### Electron affinity, ionisation energy and minimum direct gap calculated for films with (110) faces

What follows is a table of 10 films with (110) faces. The electron affinity, ionisation energy and minimum direct gap given for each were calculated in CP2K 2026.2 with optB88-vdW.

```json
[
  {"crystal": "BaSrF4(110)", "crystal structure": "–", "film": "8 Å, Ba at the surface", "electron affinity (eV)": 0.97, "ionisation energy (eV)": 6.10, "minimum direct gap (eV)": 5.163},
  {"crystal": "SrPbF4(110)", "crystal structure": "–", "film": "8 Å, Pb at the surface", "electron affinity (eV)": 1.85, "ionisation energy (eV)": 6.30, "minimum direct gap (eV)": 5.193},
  {"crystal": "Ta2O5(110)", "crystal structure": "Cmmm", "film": "14.9 Å", "electron affinity (eV)": 4.31, "ionisation energy (eV)": 6.65, "minimum direct gap (eV)": 2.840},
  {"crystal": "CdO(110)", "crystal structure": "zinc blende", "film": "9.1 Å", "electron affinity (eV)": 5.37, "ionisation energy (eV)": 5.89, "minimum direct gap (eV)": 0.518},
  {"crystal": "SnS(110)", "crystal structure": "Pnma", "film": "7.6 Å", "electron affinity (eV)": 4.05, "ionisation energy (eV)": 5.21, "minimum direct gap (eV)": 1.219},
  {"crystal": "SrCaF4(110)", "crystal structure": "–", "film": "8 Å, Ca at the surface", "electron affinity (eV)": 1.46, "ionisation energy (eV)": 7.12, "minimum direct gap (eV)": 5.659},
  {"crystal": "YIrC2(110)", "crystal structure": "Amm2", "film": "8.5 Å", "electron affinity (eV)": 3.65, "ionisation energy (eV)": 3.93, "minimum direct gap (eV)": 0.357},
  {"crystal": "PtI2(110)", "crystal structure": "P2_1/c", "film": "10.3 Å", "electron affinity (eV)": 5.08, "ionisation energy (eV)": 5.56, "minimum direct gap (eV)": 0.479},
  {"crystal": "SrF2(110)", "crystal structure": "–", "film": "8 Å, Sr at the surface", "electron affinity (eV)": 1.17, "ionisation energy (eV)": 6.76, "minimum direct gap (eV)": 5.590},
  {"crystal": "ZnSnAs2(110)", "crystal structure": "I-42d", "film": "8.3 Å", "electron affinity (eV)": 4.37, "ionisation energy (eV)": 4.91, "minimum direct gap (eV)": 0.698}
]
```

The largest electron affinity in the table belongs to CdO(110) (5.37 eV), the smallest to BaSrF4(110) (0.97 eV). A larger minimum direct gap mostly goes together with a smaller electron affinity in this table, although some crystals depart from this. Compare ZnSnAs2(110) with YIrC2(110). The minimum direct gap is 0.698 eV for ZnSnAs2(110) and 0.357 eV for YIrC2(110), so that of ZnSnAs2(110) is larger. Even so, the electron affinity of ZnSnAs2(110), 4.37 eV, is larger than that of YIrC2(110), 3.65 eV. The comparison of SrCaF4(110) with BaSrF4(110) likewise runs against the trend. The minimum direct gap of SrCaF4(110) is larger (5.659 eV versus 5.163 eV), but its electron affinity of 1.46 eV is larger than the 0.97 eV of BaSrF4(110). It is useful to split the table. The 4 crystals that contain fluorine average 1.36 eV in electron affinity, while the others average 4.47 eV.